This table gives the electron affinity and ionisation energy of 8 sheets that contain selenium. The values are results of calculations with PBE0@PBE in GPAW 26.7.0. Before these calculations, all structures were relaxed with rev-vdW-DF2.

| crystal | form | electron affinity (eV) | ionisation energy (eV) |
|---|---|---|---|
| Ge2SeS | 3 layers | 3.1 | 5.21 |
| GeSe | 3 layers | 3.1 | 5.15 |
| GaSe | 3 layers | 3.5 | 6.03 |
| PbSe | 2 layers | 2.9 | 5.15 |
| SnSe | 2 layers | 3.0 | 4.83 |
| CdPSe3 | single layer | 3.6 | 6.58 |
| Sn2SeS | 2 layers | 3.2 | 4.83 |
| GeSnSe2 | 2 layers | 3.6 | 5.28 |

On the whole, the ionisation energy is higher where the electron affinity is larger. This is a tendency, not a law. Not every pair follows this. Sn2SeS has an electron affinity of 3.2 eV, and PbSe one of 2.9 eV. The ionisation energy of Sn2SeS is lower, however, at 4.83 eV compared with 5.15 eV.